Calculations with PBEsol in SIESTA gave the lattice parameter a, density of states near the Fermi level and density listed here for 8 crystals of space group P4/nmm that contain antimony. The mean atomic mass was derived from the formula rather than computed.

| crystal | a (Å) | DOS within 0.2 eV of the Fermi level (states/eV per atom) | density (g/cm³) | mean atomic mass (u) |
|---|---|---|---|---|
| KPbSb | 5.33 | 0.359 | 5.37 | 122.69 |
| YAgSb2 | 4.31 | 0.330 | 7.69 | 110.07 |
| ScHfSb | 4.15 | 0.838 | 8.56 | 115.07 |
| Na2ScBiSb | 4.26 | 0.841 | 4.59 | 84.34 |
| LiZnSb | 4.22 | 0.050 | 5.46 | 64.69 |
| ZnInSb | 3.97 | 0.349 | 6.96 | 100.65 |
| LaPdSb2 | 4.50 | 0.652 | 8.13 | 122.21 |
| LaAuSb2 | 4.46 | 0.322 | 9.50 | 144.85 |

A higher mean atomic mass tended to go with a larger lattice parameter a. One exception was ScHfSb: its mean atomic mass was higher than that of Na2ScBiSb (115.07 u against 84.34 u), yet its lattice parameter a was smaller (4.15 Å against 4.26 Å). KPbSb had the largest lattice parameter a, 5.33 Å, and ZnInSb the smallest, 3.97 Å.